# Crystals that contain bromine compared by volume per atom and density

For 14 crystals that contain bromine the table gives volume per atom and density. The numbers were calculated with PBE, run in VASP. No calculation is needed for the mean atomic mass, since the formula fixes it.

```
crystal          structure  volume per atom (Å³)  density (g/cm³)  mean atomic mass (u)
ScH3Br2              P-3m1                  13.3              4.3                  34.6
LiBr             NiAs type                  20.8              3.5                  43.4
Si2Br         antifluorite                  24.1              3.1                  45.4
Mg3ScBr3             Pm-3m                  31.0              2.7                  51.1
Sc2Br                I-4m2                  29.6              3.2                  56.6
Mg2Br3               P-3m1                  29.2              3.3                  57.7
KBr              CsCl type                  33.1              3.0                  59.5
Ca2Br3                R-3m                  34.0              3.1                  64.0
FeBr4                I-43m                  43.5              2.9                  75.1
RbCrBr3   cubic perovskite                  31.3              4.0                  75.4
TiPdBr3               P4mm                  30.1              4.3                  78.8
ZrBr3               I4/mmm                  22.9              6.0                  82.7
SbBr             NiAs type                  26.7              6.3                 100.8
OsBr             CsCl type                  16.7             13.5                 135.1
```

The highest density belongs to OsBr, at 13.5 g/cm³, and the lowest density to Mg3ScBr3, at 2.7 g/cm³. Volume per atom and density roughly move against each other: where the volume per atom is larger, the density is mostly lower.

RbCrBr3 breaks this: its volume per atom is larger than that of Si2Br, 31.3 Å³ against 24.1 Å³, yet its density is higher, 4.0 g/cm³ against 3.1 g/cm³. Why is RbCrBr3 denser than Si2Br when its atoms take up more room? Density is mean atomic mass over volume per atom. The mean atomic mass of RbCrBr3 is 75.4 u, against 45.4 u for Si2Br, and that more than makes up for the larger volume.